The data set covers 17 films that contain indium. For each of them the band gap, mean nearest-neighbour distance, electron affinity and surface energy were calculated in VASP with PBEsol, and the results are listed in the table.

```
crystal             crystal structure    film  band gap (eV)  mean nearest-neighbour distance (Å)  electron affinity (eV)  surface energy (J/m²)
Ga2In3Sb5(100)                     C2  10.1 Å            0.8                               2.7798                    4.05                   0.60
ScAlInN3(11-20)                  P3m1   9.4 Å            0.4                               2.0548                    3.87                   2.15
LiInSe2(110)                    I-42d   8.4 Å            1.8                               2.5071                    4.17                   0.43
AlInP2(11-20)                    P3m1   4.0 Å            2.0                               2.3511                    3.76                   0.63
Al3In2As2P3(11-20)                R3m   4.0 Å            1.9                               2.3680                    3.77                   0.63
In3SbP2(11-20)                   P3m1   6.5 Å            0.4                               2.5831                    4.59                   0.55
Ga3In2P5(11-20)                   R3m   7.9 Å            1.2                               2.3866                    4.10                   0.71
LuInO3(10-11)                     R-3   9.2 Å            1.7                               2.0992                    3.46                   1.80
AlIn4AsP4(11-20)                  R3m   8.3 Å            1.3                               2.4812                    4.02                   0.65
GaIn4As3P2(11-20)                 R3m   8.4 Å            1.1                               2.5202                    4.00                   0.53
InAgS2(11-20)                    P3m1   6.1 Å            0.9                               2.4246                    4.60                   0.28
Ga4InP5(11-20)                    R3m   7.8 Å            1.2                               2.3500                    4.17                   0.77
Ga2InP3(100)                    I-4m2   3.9 Å            1.5                               2.3219                    3.76                   0.63
InSb(10-10)                  wurtzite  11.9 Å            0.6                               2.7979                    3.99                   0.38
AlGaIn3P5(11-20)                  R3m   6.1 Å            0.5                               2.4138                    4.83                   0.78
AlIn2SbAs2(010)                  Imm2   8.6 Å            0.7                               2.5942                    4.03                   0.57
GaInP2(11-20)                     R3m   8.0 Å            1.3                               2.3830                    4.06                   0.69
```

The mean nearest-neighbour distance is largest for InSb(10-10), with 2.7979 Å, and smallest for ScAlInN3(11-20), with 2.0548 Å. As a rule, though not without exceptions, the crystals whose mean nearest-neighbour distance is larger are those whose surface energy is lower. Set against InAgS2(11-20), Ga2In3Sb5(100) breaks the pattern: with 2.7798 Å its mean nearest-neighbour distance is larger than the 2.4246 Å of InAgS2(11-20), but with 0.60 J/m² its surface energy is higher than the 0.28 J/m² of InAgS2(11-20).